## Calculated distance to the site's neighbours, change in volume per atom and density of states near the Fermi level of point defects in crystals that contain carbon

This table summarizes calculated values of distance to the site's neighbours, change in volume per atom and density of states near the Fermi level for 18 point defects in crystals that contain carbon. Each value comes from SCAN, as implemented in VASP.

| crystal | crystal structure | defect | mean distance to neighbours (Å) | change in volume (%) | DOS within 0.4 eV of the Fermi level (states/eV per atom) |
|---|---|---|---|---|---|
| Si3C2 | R-3m | B-doped, cell of 40 atoms | 1.95 | 1.497 | 0.077 |
| TiNbCN | P3m1 | W-doped, cell of 36 atoms | 2.15 | −0.015 | 0.328 |
| Ti5CN4 | I4/m | 20% Mn | 2.16 | 0.091 | 0.375 |
| TaC | I4/mmm | B-doped, −1.6% biaxial strain in the (001) plane, cell of 32 atoms | 2.21 | 0.301 | 0.299 |
| Ti5Al2C3 | R-3m | 6.67% Nb | 2.22 | 0.734 | 0.326 |
| NbWCN | P3m1 | 25% Ta | 2.23 | −0.111 | 0.222 |
| Hf2Ti2CN3 | R3m | 25% Zr | 2.26 | 0.677 | 0.329 |
| HfNbCN | R3m | Mo-doped, cell of 28 atoms | 2.26 | −0.739 | 0.310 |
| HfNbWC3 | P3m1 | 16.7% N | 2.29 | −0.185 | 0.313 |
| Ta4CN | P-3m1 | S-doped, cell of 24 atoms | 2.31 | 2.638 | 0.399 |
| Zr4Hf3C2N5 | I4mm | 20% O | 2.31 | 0.004 | 0.283 |
| Hf4NbC5 | I4/mmm | 10% O | 2.33 | −0.477 | 0.206 |
| HfC | rock salt | Sc-doped, cell of 32 atoms | 2.33 | 0.118 | 0.136 |
| Hf4C3N | R-3m | 25% Zr | 2.35 | 1.560 | 0.138 |
| TaNbCN | P3m1 | 25% P | 2.36 | 5.743 | 0.377 |
| Hf2Ti3C2N3 | Cm | 25% Si | 2.40 | 5.829 | 0.321 |
| Zr3HfC2N2 | Cm | 25% S | 2.49 | 5.578 | 0.283 |
| LaRh2B2C | I4/mmm | Lu-doped, cell of 30 atoms | 2.59 | −1.631 | 0.330 |

Among these crystals, S-doped Ta4CN has the highest density of states near the Fermi level, at 0.399 states/eV per atom, while B-doped Si3C2 has the lowest, at 0.077 states/eV per atom. The change in volume per atom does not follow the density of states near the Fermi level in any recognizable way across these crystals. The 3 crystals that contain tantalum have a mean density of states near the Fermi level of 0.358 states/eV per atom, compared with 0.265 states/eV per atom for the rest. Consider Ti5Al2C3 with 6.67% Nb and Hf2Ti3C2N3 with 25% Si: their densities of states near the Fermi level nearly coincide (0.326 states/eV per atom and 0.321 states/eV per atom), whereas the change in volume per atom is 0.734 % for the former and 5.829 % for the latter.